This table covers 18 point defects in crystals that contain oxygen. Listed are change in volume per atom and distance to the site's neighbours, calculated at the SevenNet-l3i5+D3(BJ) level with SevenNet.

| crystal | crystal structure | defect | change in volume (%) | mean distance to neighbours (Å) |
|---|---|---|---|---|
| ZnSn7O8 | Pmm2 | 6.25% N | −0.312 | 2.199 |
| Ba2ZrHfO6 | P4/mmm | Cl-doped, cell of 30 atoms | 3.356 | 2.518 |
| ScAl2InO6 | R3 | 25% Si | −2.721 | 1.822 |
| LuVO4 | I4_1/amd | 12.5% P | 7.553 | 2.009 |
| Zr3HfO8 | Pmm2 | Nb-doped, cell of 24 atoms | 0.201 | 1.949 |
| GeSn3O8 | Immm | Bi-doped, cell of 24 atoms | 3.043 | 2.177 |
| SiO2 | rutile | 12.5% F | 3.067 | 1.965 |
| CdO | P4_2/mnm | Ga-doped, cell of 32 atoms | −2.270 | 1.895 |
| MgZnO2 | P3m1 | Cu-doped, cell of 48 atoms | −0.185 | 2.003 |
| BaTiO3 | Amm2 | V-doped, cell of 30 atoms | −0.553 | 2.002 |
| Li2ZnGeO4 | Pc | 12.5% N | 0.955 | 1.997 |
| La2O3 | P-3m1 | V-doped, cell of 45 atoms | −0.860 | 2.515 |
| AlAgO2 | R-3m | Ge-doped, cell of 28 atoms | 1.728 | 1.926 |
| ZrO2 | Pca2_1 | 25% Nb | −2.197 | 2.126 |
| PbTiO3 | P4mm | 12.5% Bi | −1.321 | 2.558 |
| MgZnGe2O6 | R3 | H-doped, cell of 40 atoms | 1.026 | 2.036 |
| LaYO3 | P-3m1 | 16.7% F | 0.872 | 2.348 |
| ZrTiPb2O6 | I4mm | Au-doped, cell of 40 atoms | −0.891 | 2.320 |

Change in volume per atom does not follow distance to the site's neighbours in any clear way across this table.